Table of elastic constant C33, formation energy and Poisson's ratio for crystals of space group I-4

The table lists the elastic constant C33, formation energy and Poisson's ratio of 10 crystals of space group I-4, which we calculate with PBEsol in Quantum ESPRESSO 7.5.

| crystal | C33 (GPa) | formation energy (eV/atom) | Poisson's ratio |
|---|---|---|---|
| CaAl2S4 | 29 | -1.39 | 0.260 |
| GaInCdSe4 | 49 | -0.56 | 0.271 |
| LiGeBSe4 | 50 | -0.43 | 0.289 |
| Al2HgS4 | 60 | -0.85 | 0.268 |
| AlPO4 | 60 | -2.70 | 0.104 |
| AlCuHg2Se4 | 75 | -0.40 | 0.351 |
| AlCdCuHgSe4 | 76 | -0.48 | 0.349 |
| LiAlGeO4 | 107 | -2.30 | 0.259 |
| MgIn2GeN4 | 198 | -0.34 | 0.298 |
| MgAl2GeN4 | 257 | -1.06 | 0.264 |

In most cases, a higher formation energy goes with a higher Poisson's ratio. The tendency does not hold for LiGeBSe4 and AlCdCuHgSe4. Although LiGeBSe4 has the higher formation energy of the two, -0.43 eV/atom against -0.48 eV/atom, its Poisson's ratio of 0.289 is lower than the 0.349 of AlCdCuHgSe4.

The mean Poisson's ratio comes to 0.323 for the 3 crystals that contain mercury and to 0.249 for the others. The Poisson's ratio is highest for AlCuHg2Se4, at 0.351, and lowest for AlPO4, at 0.104.